In the following table, 9 point defects in crystals that contain molybdenum are compared by their maximum shift of a host atom, density of states near the Fermi level and outward shift of the neighbours, each value calculated with GFN1-xTB in tblite.

```
crystal     crystal structure                                             defect  max. shift of a host atom (Å)  DOS within 0.4 eV of the Fermi level (states/eV per atom)  mean outward shift of neighbours (Å)
MoS3                     Imma   Mo-on-S antisite (2-fold site), cell of 32 atoms                          0.595                                                       0.58                                 0.028
NbMo3S8                  Pmm2  Nb-on-Mo antisite (site 3 of 3), cell of 24 atoms                          0.020                                                       0.51                                −0.017
NbMoS4                  P-3m1                       Nb vacancy, cell of 35 atoms                          0.295                                                       0.49                                −0.059
VWMo2S8                    Cm   W-on-Mo antisite (site 1 of 2), cell of 24 atoms                          0.033                                                       0.42                                −0.023
NbMo3Se3S5               P3m1         Se vacancy (site 1 of 3), cell of 35 atoms                          0.201                                                       0.33                                −0.159
TaMo3Se8                P-6m2         Se vacancy (site 3 of 4), cell of 35 atoms                          0.288                                                       0.33                                −0.212
TaWMo2Se8                P3m1         Se vacancy (site 8 of 8), cell of 35 atoms                          0.269                                                       0.32                                −0.201
NbW2MoS8                 P3m1          S vacancy (site 8 of 8), cell of 35 atoms                          0.144                                                       0.31                                −0.118
NbWMo2S8                 Pmm2          S vacancy (site 4 of 4), cell of 23 atoms                          0.326                                                       0.20                                −0.209
```

No clear relation between maximum shift of a host atom and outward shift of the neighbours appears in this table. The Mo-on-S antisite in MoS3 has the largest maximum shift of a host atom in the table, 0.595 Å, and the Nb-on-Mo antisite in NbMo3S8 the smallest maximum shift of a host atom, 0.020 Å.